Calculations with PBE, run in GPAW, provide the distance to the site's neighbours and maximum gap near the Fermi level of the 9 point defects in crystals that contain gallium listed below.

```json
[
  {"crystal": "GaTlSeS", "crystal structure": "–", "defect": "11.1% As, sheet", "mean distance to neighbours (Å)": 2.493, "max. gap near the Fermi level (eV)": 0.6},
  {"crystal": "LiGaS2", "crystal structure": "I-42d", "defect": "As-doped, cell of 32 atoms", "mean distance to neighbours (Å)": 2.554, "max. gap near the Fermi level (eV)": 1.7},
  {"crystal": "GaAlAs2", "crystal structure": "Pmn2_1", "defect": "Pb-doped, cell of 32 atoms", "mean distance to neighbours (Å)": 2.779, "max. gap near the Fermi level (eV)": 0.4},
  {"crystal": "Ga2Se2S", "crystal structure": "P1", "defect": "25% As", "mean distance to neighbours (Å)": 2.488, "max. gap near the Fermi level (eV)": 0.9},
  {"crystal": "Al2GaBAs4", "crystal structure": "Pm", "defect": "Ge-doped, cell of 32 atoms", "mean distance to neighbours (Å)": 2.582, "max. gap near the Fermi level (eV)": 0.3},
  {"crystal": "GaB2As3", "crystal structure": "Imm2", "defect": "10% C", "mean distance to neighbours (Å)": 2.120, "max. gap near the Fermi level (eV)": 0.2},
  {"crystal": "Al4GaSbAs4", "crystal structure": "R3m", "defect": "Te-doped, cell of 30 atoms", "mean distance to neighbours (Å)": 2.749, "max. gap near the Fermi level (eV)": 0.3},
  {"crystal": "Al4Ga3As7", "crystal structure": "R3m", "defect": "Zn-doped, cell of 42 atoms", "mean distance to neighbours (Å)": 2.467, "max. gap near the Fermi level (eV)": 0.6},
  {"crystal": "ZnGa2Se4", "crystal structure": "I-4", "defect": "25% Ge, +3% biaxial strain in the (001) plane", "mean distance to neighbours (Å)": 2.573, "max. gap near the Fermi level (eV)": 0.6}
]
```

At the upper end of the range of distances to the site's neighbours stands Pb-doped GaAlAs2 with 2.779 Å, and at the lower end GaB2As3 with 10% C with 2.120 Å. No clear relation between the maximum gap near the Fermi level and the distance to the site's neighbours appears in this table. A mean distance to the site's neighbours of 2.644 Å is found for the 4 entries that contain aluminium, against 2.446 Å for the rest of the table.